## Calculated volume per atom, Debye temperature, longitudinal speed of sound and Poisson's ratio for crystals of space group R3

Here we have 13 crystals of space group R3, and for each one the table lists the volume per atom, Debye temperature, longitudinal speed of sound and Poisson's ratio, which we calculated with SevenNet-0 in SevenNet.

\begin{tabular}{lrrrr}
\hline
crystal & volume per atom (Å³) & elastic Debye temperature (K) & longitudinal speed of sound (km/s) & Poisson's ratio \\
\hline
Sc2SnPbO6 & 13.486 & 403.03 & 5.669 & 0.327 \\
GaHgSn2O6 & 12.658 & 330.04 & 4.667 & 0.339 \\
Pd4Se5S3 & 19.138 & 127.97 & 3.629 & 0.458 \\
Sc2GaInO6 & 11.779 & 523.48 & 7.023 & 0.326 \\
Li7TiO6 & 9.334 & 616.43 & 7.174 & 0.289 \\
Ba3Mg2CdB3O9F3 & 14.519 & 327.02 & 4.967 & 0.350 \\
GaInSn2O6 & 13.066 & 373.30 & 5.515 & 0.353 \\
ScAlIn2O6 & 11.627 & 517.23 & 6.734 & 0.312 \\
GaAgSn2O6 & 12.320 & 377.28 & 5.402 & 0.349 \\
HfCd2SnO6 & 13.022 & 413.60 & 5.553 & 0.308 \\
Ti2ZnNiO6 & 10.519 & 496.13 & 6.743 & 0.349 \\
Co3IrSi4 & 11.672 & 422.57 & 5.908 & 0.346 \\
Ti2MnSnO6 & 12.194 & 415.58 & 5.918 & 0.348 \\
\hline
\end{tabular}

Among these crystals, Pd4Se5S3 has the largest volume per atom, 19.138 Å³, while Li7TiO6 has the smallest, 9.334 Å³. Now compare Debye temperature with volume per atom: crystals with a higher Debye temperature mostly have a smaller volume per atom. Against the trend, Sc2SnPbO6 has a higher Debye temperature than GaHgSn2O6, 403.03 K against 330.04 K, and a volume per atom that is larger, 13.486 Å³ against 12.658 Å³. Take the 3 crystals that contain titanium. Their mean volume per atom is 10.682 Å³. For the remaining crystals it's 13.329 Å³.